This brief covers 7 crystals that contain aluminium. Their band gaps, as listed in the table, were calculated with HSE06 in VASP. The crystal structures had been relaxed beforehand with PBE. The mean atomic mass requires no calculation beyond the formula and is given for reference.

```
crystal        structure  mean atomic mass (u)  band gap (eV)
ScAl3O6            P-3m1                 22.19           5.85
ZnAlInS4             R3m                 47.92           2.30
Al2In2AsP3          Amm2                 56.43           2.05
Al4Sb3P             Amm2                 63.02           0.98
AlGa2As3            P3m1                 65.20           1.34
Al4Ga2Sb3As2P         Pm                 66.12           1.19
AlGaIn2Sb2As2         Pm                 89.96           0.45
```

- Band gap and mean atomic mass broadly run against each other in this set, with a larger band gap usually matched by a lower mean atomic mass.
- AlGa2As3 and Al4Sb3P run against this tendency. The band gap of AlGa2As3 is larger (1.34 eV against 0.98 eV), yet its mean atomic mass is higher (65.20 u against 63.02 u).
- A mean band gap of 0.87 eV is found for the 3 entries that contain antimony, as against 2.88 eV for the others.
- Of all entries, the band gap is largest for ScAl3O6, at 5.85 eV, and smallest for AlGaIn2Sb2As2, at 0.45 eV.